**Calculated ionisation energy, surface energy, mean nearest-neighbour distance and minimum direct gap for films that contain germanium**

For 9 films that contain germanium, we calculated the ionisation energy, surface energy, mean nearest-neighbour distance and minimum direct gap with r2SCAN+D3(BJ), running the unnamed code. Here is what came out.

```
crystal          crystal structure    film  ionisation energy (eV)  surface energy (J/m²)  mean nearest-neighbour distance (Å)  minimum direct gap (eV)
Ag2GeTeS2(010)                Imm2   5.9 Å                    5.11                   0.42                                2.350                      0.7
Ag2HgGeSe4(100)              I-42m   5.9 Å                    5.89                   0.52                                2.413                      1.4
Zn2GeSnAs4(100)                I-4  14.4 Å                    5.19                   1.05                                2.444                      0.8
SiGeO4(010)                   Cmmm   6.1 Å                    8.33                   1.24                                1.766                      3.4
ThGeO4(110)               I4_1/amd  12.8 Å                    7.33                   1.34                                1.853                      4.2
MgGeN2(11-20)                 P3m1   9.7 Å                    4.96                   1.43                                1.847                      1.2
ZnGeO3(11-20)                  R-3   5.0 Å                    7.33                   1.46                                1.847                      2.7
Ga2SiGeO7(010)                  Cm  12.2 Å                    7.60                   1.70                                1.722                      3.1
SiGeSnN4(010)               P2_1/m   7.8 Å                    5.87                   2.19                                1.770                      0.5
```

At the top end of the surface energy column is SiGeSnN4(010) (2.19 J/m²), and at the bottom end is Ag2GeTeS2(010) (0.42 J/m²). As a rough rule here, the higher the surface energy, the smaller the mean nearest-neighbour distance. The trend does not hold for ZnGeO3(11-20) compared with SiGeO4(010). With 1.46 J/m² against 1.24 J/m², ZnGeO3(11-20) has the higher surface energy, but its mean nearest-neighbour distance of 1.847 Å is larger than that of SiGeO4(010), which is 1.766 Å. A further exception is Zn2GeSnAs4(100) compared with Ag2GeTeS2(010). Although the surface energy of Zn2GeSnAs4(100) is higher (1.05 J/m² versus 0.42 J/m²), its mean nearest-neighbour distance is larger (2.444 Å versus 2.350 Å). Splitting the table, we find a mean surface energy of 1.71 J/m² for the 3 crystals that contain silicon and 1.04 J/m² for the others.